# Table of distance to the site's neighbours, change in volume per atom and maximum gap near the Fermi level, chlorine-doped crystals

This table holds distance to the site's neighbours, change in volume per atom and maximum gap near the Fermi level for 10 chlorine-doped crystals, all calculated in the unnamed plane-wave code at the r2SCAN level.

| crystal | crystal structure | defect | mean distance to neighbours (Å) | change in volume (%) | max. gap near the Fermi level (eV) |
|---|---|---|---|---|---|
| MgZnO2 | R-3m | Cl-doped, cell of 28 atoms | 2.42 | 7.590 | 3.1 |
| Na4SeSO8 | F222 | Cl-doped, cell of 28 atoms | 2.67 | 8.078 | 3.0 |
| SiGeO4 | Cmmm | Cl-doped, cell of 24 atoms | 2.19 | 9.219 | 2.9 |
| Sc2AlGaO6 | Cm | Cl-doped, cell of 40 atoms | 2.51 | 3.509 | 2.8 |
| LaGaS2O | Pbcm | Cl-doped, cell of 40 atoms | 2.57 | 2.340 | 2.2 |
| SrSnO3 | Imma | Cl-doped, cell of 40 atoms | 2.46 | 4.735 | 2.0 |
| MgCu2SiS4 | Pmn2_1 | Cl-doped, cell of 32 atoms | 2.53 | 1.695 | 1.1 |
| Ba4Se3S5 | P1 | Cl-doped, cell of 36 atoms | 2.88 | -0.025 | 0.4 |
| CdCuAgSnSe4 | I-4 | Cl-doped, cell of 40 atoms | 2.73 | 0.553 | 0.3 |
| Cu2HgGeS4 | Pmn2_1 | Cl-doped, cell of 32 atoms | 2.61 | 1.694 | 0.2 |

In most pairs of crystals, the one with the larger change in volume per atom also has the larger maximum gap near the Fermi level. Cl-doped SiGeO4 and Cl-doped MgZnO2 break the pattern. Change in volume per atom: 9.219 % for Cl-doped SiGeO4, 7.590 % for Cl-doped MgZnO2. Maximum gap near the Fermi level: 2.9 eV for Cl-doped SiGeO4, 3.1 eV for Cl-doped MgZnO2, so the maximum gap near the Fermi level of Cl-doped SiGeO4 is smaller. Likewise, Cl-doped Cu2HgGeS4 does not follow the tendency when set against Cl-doped Ba4Se3S5. Its change in volume per atom is larger (1.694 % compared with -0.025 %), and still its maximum gap near the Fermi level is smaller (0.2 eV compared with 0.4 eV). Change in volume per atom is largest for Cl-doped SiGeO4, at 9.219 %, and smallest for Cl-doped Ba4Se3S5, at -0.025 %.